This table gives calculated values of distance to the site's neighbours and change in volume per atom for 12 point defects in crystals that contain arsenic. The calculations were done with PBEsol in the unnamed code.

```
crystal     crystal structure                                                                defect  mean distance to neighbours (Å)  change in volume (%)
Ga4SbAsP2                 R3m                                            Se-doped, cell of 32 atoms                           2.5553                 1.203
ZrAs                 P6_3/mmc                                             P-doped, cell of 32 atoms                           2.5554                -0.592
TiAs                NiAs type  Co-doped, −0.8% biaxial strain in the (0001) plane, cell of 36 atoms                           2.4629                -0.901
Ga6AsP5                  P3m1                                                                 5% Ge                           2.4047                 0.514
Nb4As3P                    Cm                                            Sb-doped, cell of 48 atoms                           2.6826                 1.319
Al5GaAs3N3               P3m1                                            Te-doped, cell of 48 atoms                           2.5873                 1.620
In2AsP                 Pmn2_1                                            Se-doped, cell of 32 atoms                           2.7278                 1.143
GaAs                   Cmc2_1    C-doped, +1% biaxial strain in the (10-10) plane, cell of 32 atoms                           2.0370                -2.469
Ga2In6As7P                 Pm                                            Si-doped, cell of 32 atoms                           2.4041                -0.056
Cd2Si2As3P                 C2                                            Au-doped, cell of 32 atoms                           2.5101                -0.809
In7As4P3                   R3                                            Te-doped, cell of 28 atoms                           2.8766                 2.692
AlInAs2                 I-42d                                                                10% Pb                           2.7691                 1.202
```

In most cases, a crystal whose change in volume per atom is larger also has a larger distance to the site's neighbours. Compare Te-doped Al5GaAs3N3 with AlInAs2 with 10% Pb. Although Te-doped Al5GaAs3N3 has the larger change in volume per atom of the two (1.620 % and 1.202 %), its distance to the site's neighbours of 2.5873 Å is smaller than the 2.7691 Å of AlInAs2 with 10% Pb. The distance to the site's neighbours ranges from 2.0370 Å for C-doped GaAs up to 2.8766 Å for Te-doped In7As4P3.